For 6 tungsten-doped crystals that contain silicon, we calculated the gap between filled and empty levels, distance to the site's neighbours and change in volume per atom. The calculations used PBEsol and were carried out in the unnamed plane-wave code.

```json
[
  {"crystal": "CoSi", "crystal structure": "P2_13", "defect": "W-doped, cell of 32 atoms", "gap between filled and empty levels (eV)": 0.00, "mean distance to neighbours (Å)": 2.5996, "change in volume (%)": 3.098},
  {"crystal": "SiN2", "crystal structure": "Pa-3", "defect": "W-doped, cell of 48 atoms", "gap between filled and empty levels (eV)": 0.24, "mean distance to neighbours (Å)": 2.0343, "change in volume (%)": 2.823},
  {"crystal": "HfSiO4", "crystal structure": "I4_1/amd", "defect": "W-doped, cell of 48 atoms", "gap between filled and empty levels (eV)": 0.57, "mean distance to neighbours (Å)": 1.8623, "change in volume (%)": 2.197},
  {"crystal": "Si2N2O", "crystal structure": "Cmc2_1", "defect": "W-doped, cell of 60 atoms", "gap between filled and empty levels (eV)": 0.84, "mean distance to neighbours (Å)": 1.9382, "change in volume (%)": 1.565},
  {"crystal": "ZrSiO4", "crystal structure": "I4_1/amd", "defect": "W-doped, cell of 48 atoms", "gap between filled and empty levels (eV)": 0.00, "mean distance to neighbours (Å)": 2.1642, "change in volume (%)": -0.547},
  {"crystal": "CdSiP2", "crystal structure": "I-42d", "defect": "W-doped, cell of 32 atoms", "gap between filled and empty levels (eV)": 0.21, "mean distance to neighbours (Å)": 2.3386, "change in volume (%)": -1.113}
]
```

On average, the gap between filled and empty levels is 0.47 eV for the 3 crystals that contain oxygen. For the rest, it is 0.15 eV. The gap between filled and empty levels and the distance to the site's neighbours mostly pull in opposite directions. A larger gap between filled and empty levels usually comes with a smaller distance to the site's neighbours. W-doped Si2N2O and W-doped HfSiO4 go against this tendency. W-doped Si2N2O has the larger gap between filled and empty levels, 0.84 eV against 0.57 eV. Yet its distance to the site's neighbours is larger, 1.9382 Å against 1.8623 Å.